**Table of density and band gap for crystals of space group Pmm2 that contain arsenic**

I have now computed density and band gap for 8 crystals of space group Pmm2 that contain arsenic with PBE, running Quantum ESPRESSO, and the results are collected in the following table.

```
crystal,density (g/cm³),band gap (eV)
Ga4AsN3,5.809,0.0
Al5GaAs6,3.837,1.4
InBAsP,4.950,0.0
BaPbAsBr,4.318,0.2
RbCdHg3As3,7.734,0.0
In4SbAsP2,5.036,0.0
Ga4AsP3,4.317,1.2
Al2Ga2AsP3,3.488,1.4
```

RbCdHg3As3 comes out with the highest density in the table, 7.734 g/cm³, while the lowest density, 3.488 g/cm³, belongs to Al2Ga2AsP3. As far as I can see, the density tends to run against the band gap: where the band gap is larger, the density is usually lower. Compared with measurement, PBE usually gives slightly larger volumes and hence slightly lower densities. Whether all of these crystals can actually be made is not shown by calculations like these, and some of them exist only on paper.